Using the chgnet package with CHGNet 0.3.0, we computed maximum zone-centre phonon frequency without LO shift and volume per atom for 12 crystals that contain vanadium. The values follow. The mean atomic mass is not a calculated result but follows from the formula.

| crystal | structure | max. phonon at Γ, no LO shift (cm⁻¹) | mean atomic mass (u) | volume per atom (Å³) |
|---|---|---|---|---|
| Ca2NbVO6 | P4/mmm | 589.03 | 32 | 12.705 |
| VInO3 | R3c | 555.26 | 43 | 11.883 |
| Sr3HfVO7 | I4mm | 633.82 | 50 | 14.121 |
| HfVO4 | Pmn2_1 | 588.15 | 49 | 13.020 |
| TiVO4 | I-4m2 | 471.49 | 27 | 11.649 |
| TiVO4 | R-3m | 584.73 | 27 | 9.341 |
| NbVO4 | P-42_1m | 729.63 | 35 | 11.575 |
| TiV3O8 | P2/m | 683.61 | 27 | 10.409 |
| VWO5 | I4mm | 1008.76 | 45 | 17.379 |
| Hf2VWO8 | Cmmm | 712.12 | 60 | 12.174 |
| Li2NbVO6 | R-3 | 776.74 | 25 | 10.395 |
| VWO5 | Pmn2_1 | 698.40 | 45 | 13.443 |

No clear link between the volume per atom and the maximum zone-centre phonon frequency without LO shift appears here. Mean maximum zone-centre phonon frequency without LO shift: 806.43 cm⁻¹ for the 3 crystals that contain tungsten, 623.61 cm⁻¹ for the others. The volume per atom of TiVO4 (I-4m2) (11.649 Å³) is close to that of NbVO4 (11.575 Å³), while the maximum zone-centre phonon frequencies without LO shift differ clearly (471.49 cm⁻¹ and 729.63 cm⁻¹).